The table below lists the effective hole mass, effective electron mass, mean nearest-neighbour distance and density of 10 crystals that contain phosphorus, calculated with rev-vdW-DF2 in VASP.

```
crystal          hole mass (mₑ)  electron mass (mₑ)  mean nearest-neighbour distance (Å)  density (g/cm³)
B6PN5 (R32)                 0.5               0.743                               1.5004              2.2
BaP2H4O4 (Ccce)             1.5               0.738                               1.5814              3.0
AlB3P2N2 (Cm)               0.5               0.464                               1.7499              3.1
CdSnP2S6 (R-3)              1.1               0.483                               2.1988              3.5
PtSnP2Se6 (C2)              2.0               0.552                               2.3063              5.4
Sn2PF (Pmn2_1)              0.5               0.210                               2.4551              5.0
ZnPTe3 (R-3)                0.3               0.160                               2.5116              5.6
CdPTe3 (R-3)                0.4               0.151                               2.5459              5.8
YbGePCl (R3m)               0.8               0.394                               2.6082              5.4
Ag2PbPI (P3m1)              0.3               0.152                               2.6796              7.3
```

At the top of the density range sits Ag2PbPI with 7.3 g/cm³. At the bottom is B6PN5 with 2.2 g/cm³. Crystals with a higher density mostly have a larger mean nearest-neighbour distance as well, though not in every case. One exception: ZnPTe3 has the higher density (5.6 g/cm³ against 5.4 g/cm³ for YbGePCl), yet its mean nearest-neighbour distance (2.5116 Å) is smaller than that of YbGePCl (2.6082 Å).